**Crystals that contain phosphorus: band gaps**

We compute the band gaps of 9 crystals that contain phosphorus with LDA, using FLEUR MaX-R8.1, and collect the results in the table. A relaxation with PBE precedes these calculations and fixes the structures. The column for mean atomic mass follows directly from each formula and involves no calculation of the crystal.

```
crystal,structure,band gap (eV),mean atomic mass (u)
LiBeP,P4/nmm,1.080,15.6
YAl3P2N2,Cm,0.675,32.5
YAlP2,P3m1,1.207,44.5
Al4SbAsP2,Pmm2,0.512,45.8
Ga4AsP3,P-43m,0.958,55.8
GaInP2,P3m1,0.303,61.6
TaNbP2,P-6,0.000,84.0
HfMoP2,Imm2,0.000,84.1
In3SbAsP,P3m1,0.000,95.4
```

A higher mean atomic mass tends to go with a smaller band gap in this set. One exception involves YAlP2 and LiBeP. The mean atomic mass of YAlP2 is higher (44.5 u against 15.6 u), but its band gap is larger (1.207 eV against 1.080 eV).

As is usual for LDA, the calculated band gaps tend to fall below measured values.